**Survey of distance to the site's neighbours and substitution energy in point defects in crystals that contain arsenic**

For this screening we calculated the distance to the site's neighbours and substitution energy of 17 point defects in crystals that contain arsenic using r2SCAN as implemented in VASP, and the results are collected in the table.

| crystal | crystal structure | defect | mean distance to neighbours (Å) | substitution energy (eV) |
|---|---|---|---|---|
| InAs | rock salt | Se-doped, cell of 32 atoms | 2.89 | −1.2 |
| Si3As4 | P-43m | Sn-doped, cell of 28 atoms | 2.61 | 1.1 |
| B4AsN3 | Pmm2 | Zn-doped, cell of 32 atoms | 1.91 | 1.9 |
| MoSiAs | P4/nmm | Al-doped, cell of 24 atoms | 2.57 | −0.3 |
| Al6As5P | Pm | Mg-doped, cell of 24 atoms | 2.54 | 1.0 |
| Ag3AsS4 | P-43m | Si-doped, cell of 32 atoms | 2.13 | −2.0 |
| In2SbAs | P3m1 | Bi-doped, cell of 36 atoms | 2.86 | 0.4 |
| In6As5P | P3m1 | Sb-doped, cell of 48 atoms | 2.76 | 0.5 |
| Mg4PbAs2P2 | P4/mmm | Si-doped, cell of 36 atoms | 3.15 | 1.0 |
| ZrCuSiAs | P4/nmm | Ge-doped, cell of 32 atoms | 2.62 | 0.7 |
| Al2BAs3 | P3m1 | Ge-doped, cell of 36 atoms | 2.61 | −1.0 |
| Ga2SbAs | R3m | Al-doped, cell of 28 atoms | 2.56 | −0.2 |
| SrCd2AsP | P4mm | Ga-doped, cell of 30 atoms | 2.90 | 0.7 |
| In4Sb3As | P-43m | Hg-doped, cell of 32 atoms | 2.77 | 1.0 |
| Al3AsPN | P3m1 | Te-doped, cell of 24 atoms | 2.60 | 1.8 |
| Al4Sb2AsP | R3m | Ge-doped, cell of 32 atoms | 2.56 | 1.8 |
| B5Sb2AsP2 | R3m | Sn-doped, cell of 30 atoms | 2.22 | 0.6 |

Among these crystals, Zn-doped B4AsN3 has the highest substitution energy, at 1.9 eV, while Si-doped Ag3AsS4 has the lowest substitution energy, at −2.0 eV. In this table, the distance to the site's neighbours and the substitution energy show no clear relation to each other. Take Se-doped InAs and Bi-doped In2SbAs. Their distance to the site's neighbours is almost the same, 2.89 Å and 2.86 Å, but the substitution energy comes out clearly different, −1.2 eV and 0.4 eV. The defects are neutral, and their energies refer to atoms exchanged with the pure elements.